For 9 point defects in crystals that contain platinum, the outward shift of the neighbours, maximum shift of a host atom and maximum gap near the Fermi level were calculated with PBE+D3(BJ) using VASP. The results are given below.

| crystal | crystal structure | defect | mean outward shift of neighbours (Å) | max. shift of a host atom (Å) | max. gap near the Fermi level (eV) |
|---|---|---|---|---|---|
| PtSn3S8 | C2/m | Pt-on-Sn antisite (site 1 of 2), cell of 24 atoms | -0.168 | 0.190 | 1.02 |
| PtSnSe2S2 | P3m1 | Se vacancy (next to 3 Sn), cell of 23 atoms | -0.147 | 1.306 | 0.51 |
| PtSnSeS3 | P3m1 | Se vacancy, cell of 23 atoms | -0.024 | 0.625 | 0.50 |
| Hf2Pt2SeS7 | Cm | S vacancy (site 3 of 7), cell of 23 atoms | 0.239 | 0.655 | 0.37 |
| PtSn3Se8 | P2/m | Se vacancy (site 3 of 4), cell of 23 atoms | 0.021 | 0.553 | 0.35 |
| HfPtSe2S2 | Pm | Hf vacancy, cell of 23 atoms | -0.059 | 0.471 | 0.32 |
| PtSn2S6 | P-3m1 | Pt vacancy, cell of 35 atoms | -0.152 | 0.821 | 0.31 |
| HfPtS4 | P2/m | Hf vacancy, +1.6% biaxial strain in the (100) plane, cell of 23 atoms | -0.262 | 0.818 | 0.28 |
| PtSnS4 | P2/m | Sn vacancy, cell of 23 atoms | -0.057 | 0.577 | 0.22 |

The maximum gap near the Fermi level and the maximum shift of a host atom show no clear relation in this table. Of the crystals listed, the Pt-on-Sn antisite in PtSn3S8 has the largest maximum gap near the Fermi level (1.02 eV) and the Sn vacancy in PtSnS4 the smallest maximum gap near the Fermi level (0.22 eV).